Point defects in crystals that contain silicon: maximum shift of a host atom, defect formation energy, outward shift of the neighbours and maximum gap near the Fermi level

I ran PBEsol calculations in GPAW on 9 point defects in crystals that contain silicon to get their maximum shift of a host atom, defect formation energy, outward shift of the neighbours and maximum gap near the Fermi level. The table gives the results.

```json
[
  {"crystal": "SiGe", "crystal structure": "Imm2", "defect": "Ge-on-Si antisite (site 5 of 5), cell of 30 atoms", "max. shift of a host atom (Å)": 0.04, "defect formation energy (eV)": 0.03, "mean outward shift of neighbours (Å)": 0.039, "max. gap near the Fermi level (eV)": 0.27},
  {"crystal": "Si2Ge", "crystal structure": "Cm", "defect": "Ge-on-Si antisite (site 2 of 8), cell of 24 atoms", "max. shift of a host atom (Å)": 0.04, "defect formation energy (eV)": -0.03, "mean outward shift of neighbours (Å)": 0.033, "max. gap near the Fermi level (eV)": 0.38},
  {"crystal": "SiC", "crystal structure": "zinc blende", "defect": "Si vacancy, cell of 53 atoms", "max. shift of a host atom (Å)": 0.17, "defect formation energy (eV)": 7.21, "mean outward shift of neighbours (Å)": 0.174, "max. gap near the Fermi level (eV)": 0.45},
  {"crystal": "Si3Ge5", "crystal structure": "Cm", "defect": "Ge-on-Si antisite (site 2 of 3), cell of 32 atoms", "max. shift of a host atom (Å)": 0.04, "defect formation energy (eV)": -0.04, "mean outward shift of neighbours (Å)": 0.040, "max. gap near the Fermi level (eV)": 0.47},
  {"crystal": "SiSnC2", "crystal structure": "P3m1", "defect": "C vacancy (next to 1 Si and 3 Sn), cell of 35 atoms", "max. shift of a host atom (Å)": 0.16, "defect formation energy (eV)": 1.02, "mean outward shift of neighbours (Å)": -0.102, "max. gap near the Fermi level (eV)": 0.75},
  {"crystal": "Si3SnC4", "crystal structure": "P-43m", "defect": "Si vacancy, cell of 31 atoms", "max. shift of a host atom (Å)": 0.26, "defect formation energy (eV)": 7.58, "mean outward shift of neighbours (Å)": 0.201, "max. gap near the Fermi level (eV)": 1.24},
  {"crystal": "Si4SnC5", "crystal structure": "I-4", "defect": "C-on-Si antisite, cell of 40 atoms", "max. shift of a host atom (Å)": 0.24, "defect formation energy (eV)": 3.72, "mean outward shift of neighbours (Å)": -0.233, "max. gap near the Fermi level (eV)": 1.52},
  {"crystal": "SiGeO4", "crystal structure": "Cmmm", "defect": "O vacancy (next to 2 Ge and 1 Si), cell of 23 atoms", "max. shift of a host atom (Å)": 0.17, "defect formation energy (eV)": 4.72, "mean outward shift of neighbours (Å)": -0.076, "max. gap near the Fermi level (eV)": 2.08},
  {"crystal": "Si3GeO8", "crystal structure": "Cmmm", "defect": "Ge-on-Si antisite (site 1 of 2), cell of 24 atoms", "max. shift of a host atom (Å)": 0.08, "defect formation energy (eV)": 3.10, "mean outward shift of neighbours (Å)": 0.065, "max. gap near the Fermi level (eV)": 3.57}
]
```

Where the defect formation energy is higher, the maximum shift of a host atom tends to be larger too, with some exceptions. An exception I find is the Si vacancy in SiC, whose defect formation energy (7.21 eV) is higher than that of the C-on-Si antisite in Si4SnC5 (3.72 eV) while its maximum shift of a host atom (0.17 Å) is smaller than that of the C-on-Si antisite in Si4SnC5 (0.24 Å). I get a mean maximum shift of a host atom of 0.07 Å for the 5 crystals that contain germanium and 0.21 Å for the remaining ones.